Table of gap between filled and empty levels, change in volume per atom and maximum atomic spin moment for point defects in crystals that contain oxygen

Calculated gap between filled and empty levels, change in volume per atom and maximum atomic spin moment for 7 point defects in crystals that contain oxygen. Method: HSE06. Code: unnamed code.

| crystal | crystal structure | defect | gap between filled and empty levels (eV) | change in volume (%) | max. spin moment of an atom (μB) |
|---|---|---|---|---|---|
| HfPbO3 | R3c | Al-doped, cell of 30 atoms | 1.083 | −5.590 | 0.18 |
| ZrO2 | P2_1/c | 12.5% Ru | 2.143 | −0.945 | 1.28 |
| HfSiO4 | I4_1/amd | Rh-doped, cell of 48 atoms | 1.892 | −0.311 | 0.62 |
| GeO2 | P3_121 | 16.7% Ni | 1.315 | 0.611 | 2.18 |
| CdSiSnO5 | C2/c | Al-doped, cell of 32 atoms | 1.270 | 1.154 | 0.40 |
| MgO | rock salt | Pt-doped, cell of 54 atoms | 3.049 | 1.483 | 1.32 |
| LaCO | C2/m | P-doped, cell of 24 atoms | 0.997 | 2.416 | 0.22 |

Gap between filled and empty levels runs from 0.997 eV for P-doped LaCO up to 3.049 eV for Pt-doped MgO. Crystals with a larger gap between filled and empty levels mostly have a larger maximum atomic spin moment too. Not without exceptions. Not all pairs follow. For ZrO2 with 12.5% Ru, gap between filled and empty levels is 2.143 eV and maximum atomic spin moment is 1.28 μB. For GeO2 with 16.7% Ni, gap between filled and empty levels is 1.315 eV and maximum atomic spin moment is 2.18 μB. So the larger gap between filled and empty levels comes with the smaller maximum atomic spin moment here.